## Band gaps across crystals that contain scandium

Below are calculated values of the band gaps for 9 crystals that contain scandium. The method throughout was optB88-vdW, run in SIESTA 5.4.2. The crystal structures had been relaxed beforehand with PBEsol. Mean atomic masses are worked out from the formulae alone and are not part of the computed results.

```json
[
  {"crystal": "ScTaPb2O6 (Pmm2)", "mean atomic mass (u)": 74, "band gap (eV)": 2.6},
  {"crystal": "KScGa8 (C2/m)", "mean atomic mass (u)": 64, "band gap (eV)": 0.0},
  {"crystal": "CsScCl4 (R-3m)", "mean atomic mass (u)": 53, "band gap (eV)": 2.8},
  {"crystal": "YScInN3 (P3m1)", "mean atomic mass (u)": 48, "band gap (eV)": 1.2},
  {"crystal": "ScInO3 (R32)", "mean atomic mass (u)": 42, "band gap (eV)": 3.0},
  {"crystal": "YScAlN3 (Imm2)", "mean atomic mass (u)": 34, "band gap (eV)": 0.6},
  {"crystal": "LiScZr2O6 (I-42m)", "mean atomic mass (u)": 33, "band gap (eV)": 3.0},
  {"crystal": "Sc3AlN4 (I4/mmm)", "mean atomic mass (u)": 27, "band gap (eV)": 0.4},
  {"crystal": "Sc3Al2N5 (I4/mmm)", "mean atomic mass (u)": 26, "band gap (eV)": 0.3}
]
```

Taking only the 3 crystals that contain oxygen gives a mean band gap of 2.9 eV. The rest of the table gives 0.9 eV. Band gap and mean atomic mass do not appear to be connected in any clear way across these crystals.